## Data on crystals of two elements: mean nearest-neighbour distance and density

Calculations with SOGGA in VASP provided the mean nearest-neighbour distance and density for the 10 crystals of two elements in the following table. Unlike the other columns, the mean atomic mass follows from the formula alone and was not calculated.

```
crystal             mean atomic mass (u)  mean nearest-neighbour distance (Å)  density (g/cm³)
MgTe (zinc blende)                  76.0                                 2.78             3.80
SeO3 (R-3c)                         31.7                                 1.82             5.46
ZnTe (wurtzite)                     96.5                                 2.62             5.81
InSe (rock salt)                    96.9                                 2.89             6.65
TaNb3 (Fm-3m)                      114.9                                 2.83            10.95
Pt3O4 (Pm-3n)                       92.7                                 1.97            12.51
IrGe (Pnma)                        132.4                                 2.48            14.43
AlRe2 (I4/mmm)                     133.1                                 2.62            15.77
IrPb (NiAs type)                   199.7                                 2.76            16.20
VIr3 (Cu3Au type)                  156.9                                 2.68            19.22
```

The density ranges from 3.80 g/cm³ for MgTe to 19.22 g/cm³ for VIr3. On the whole, the mean atomic mass follows the density, with a higher density usually accompanied by a higher mean atomic mass. For Pt3O4 and InSe, the tendency is reversed. Although Pt3O4 has the higher density (12.51 g/cm³ against 6.65 g/cm³), its mean atomic mass of 92.7 u is lower than that of InSe, 96.9 u. With a volume per atom of 24.188 Å³, against 12.307 Å³ for Pt3O4, InSe ends up less dense even though its atoms weigh more. Averaged over the 3 crystals that contain iridium, the density is 16.62 g/cm³, compared with 8.71 g/cm³ for the rest.